**Point defects in crystals that contain tungsten: calculated distance to the site's neighbours, change in volume per atom and maximum gap near the Fermi level**

The values in the table were obtained from rVV10 calculations in the unnamed code and cover the distance to the site's neighbours, change in volume per atom and maximum gap near the Fermi level of 10 point defects in crystals that contain tungsten.

```
crystal       crystal structure                      defect  mean distance to neighbours (Å)  change in volume (%)  max. gap near the Fermi level (eV)
WMo3S8                    P-6m2  Bi-doped, cell of 36 atoms                            2.948                   2.3                                0.29
WMoSe2S2                   P3m1  Bi-doped, cell of 36 atoms                            2.920                   2.3                                0.22
W2SeS3                     P3m1   I-doped, cell of 24 atoms                            2.866                   3.8                                0.41
WMoS4                        Cm   P-doped, cell of 36 atoms                            2.459                  -0.6                                0.70
W2Mo2Te5Se2S                 Cm   P-doped, cell of 24 atoms                            2.434                  -1.4                                0.32
W2Se3S                     P3m1   P-doped, cell of 24 atoms                            2.446                  -0.3                                0.52
WSe2                   P6_3/mmc  As-doped, cell of 24 atoms                            2.563                  -0.5                                0.75
WTeSe                    P6_3mc  As-doped, cell of 24 atoms                            2.563                  -0.5                                0.48
WMoTe4                    P-3m1  Bi-doped, cell of 36 atoms                            2.914                   0.0                                0.63
W3MoS8                    P-6m2   V-doped, cell of 48 atoms                            2.379                  -0.5                                0.67
```

Crystals with a larger change in volume per atom mostly had a larger distance to the site's neighbours as well. The tendency did not hold for P-doped W2Se3S and As-doped WSe2. Although the change in volume per atom of P-doped W2Se3S was larger (-0.3 %, compared with -0.5 %), its distance to the site's neighbours came out smaller (2.446 Å, compared with 2.563 Å). Another exception was found for V-doped W3MoS8 and P-doped WMoS4. Although the change in volume per atom of V-doped W3MoS8 was larger (-0.5 %, compared with -0.6 % for P-doped WMoS4), its distance to the site's neighbours of 2.379 Å was smaller than the 2.459 Å of P-doped WMoS4. The distance to the site's neighbours ranged from 2.379 Å for V-doped W3MoS8 to 2.948 Å for Bi-doped WMo3S8, so these two crystals had the smallest and the largest distance to the site's neighbours in the set.